Calculated volume per atom and longitudinal speed of sound of crystals of the Cu3Au type

For 11 crystals of the Cu3Au type, we calculated the volume per atom and longitudinal speed of sound with SevenNet-l3i5, using SevenNet, and the results are collected in the table below.

```
crystal	volume per atom (Å³)	longitudinal speed of sound (km/s)
Au3Pt	17.3	3.335
Pt3Pb	17.7	3.449
Co3Pt	12.2	5.172
Cu3Pt	12.9	4.482
FeIr3	13.8	4.987
CoPd3	14.5	5.090
Pd3Pt	15.5	4.380
AuPd3	16.1	4.048
Ag3Pt	17.3	3.769
Ni3Sb	12.9	5.019
Mn3Pd	11.9	6.411
```

The largest volume per atom in the table belongs to Pt3Pb (17.7 Å³), and the smallest belongs to Mn3Pd (11.9 Å³). There is a broad tendency for the volume per atom to be smaller in crystals whose longitudinal speed of sound is higher. The trend does not hold for CoPd3 and Cu3Pt. Although the longitudinal speed of sound of CoPd3, 5.090 km/s, is higher than that of Cu3Pt, 4.482 km/s, its volume per atom is larger, at 14.5 Å³ against 12.9 Å³.